## Calculated mean nearest-neighbour distance and in-plane Young's modulus of single layers

Given: the mean nearest-neighbour distance and in-plane Young's modulus of 15 single layers, as calculated with r2SCAN in VASP.

```
crystal	mean nearest-neighbour distance (Å)	in-plane Young's modulus (N/m)
ZrSeS	2.612	73.62
VSe2	2.498	20.15
InS	2.528	60.04
ScSnSbTe4	3.005	79.09
Mg2IBr3	2.660	23.53
GeSb2Te4	2.990	93.88
SrSnI2F2	2.792	49.89
TaSe2	2.599	82.09
Cs2Se	3.536	7.97
MoTe2	2.727	82.13
HfSe2	2.670	74.54
WTeSe	2.607	107.15
Bi	3.018	26.98
FeI2	2.828	55.68
CdSnO2	2.202	20.99
```

Of these, Cs2Se has the largest mean nearest-neighbour distance (3.536 Å) and CdSnO2 the smallest mean nearest-neighbour distance (2.202 Å). In this table, in-plane Young's modulus and mean nearest-neighbour distance show no clear relation.